# Computed surface energy and work function of films with (311) faces

For 9 films with (311) faces, the table gives the surface energy and work function that VASP 6.6.1 yields at the PBE level.

```json
[
  {"crystal": "In(311)", "crystal structure": "fcc", "film": "10.1 Å", "surface energy (J/m²)": 0.3, "work function (eV)": 3.84},
  {"crystal": "NiAs2(311)", "crystal structure": "fluorite", "film": "8.8 Å", "surface energy (J/m²)": 0.8, "work function (eV)": 4.54},
  {"crystal": "Au(311)", "crystal structure": "fcc", "film": "12.5 Å", "surface energy (J/m²)": 0.9, "work function (eV)": 5.03},
  {"crystal": "Ni(311)", "crystal structure": "fcc", "film": "9.5 Å", "surface energy (J/m²)": 2.3, "work function (eV)": 4.67},
  {"crystal": "Co(311)", "crystal structure": "fcc", "film": "13.8 Å", "surface energy (J/m²)": 2.5, "work function (eV)": 4.45},
  {"crystal": "V(311)", "crystal structure": "bcc", "film": "5.9 Å", "surface energy (J/m²)": 2.7, "work function (eV)": 3.90},
  {"crystal": "Ru(311)", "crystal structure": "fcc", "film": "9.2 Å", "surface energy (J/m²)": 2.9, "work function (eV)": 4.42},
  {"crystal": "Be2B(311)", "crystal structure": "antifluorite", "film": "11.0 Å", "surface energy (J/m²)": 3.0, "work function (eV)": 4.85},
  {"crystal": "W(311)", "crystal structure": "bcc", "film": "5.8 Å", "surface energy (J/m²)": 3.7, "work function (eV)": 4.08}
]
```

Sorting by the work function leaves the surface energy without any clear pattern. Of all entries, W(311) has the highest surface energy, at 3.7 J/m², and In(311) has the lowest, at 0.3 J/m².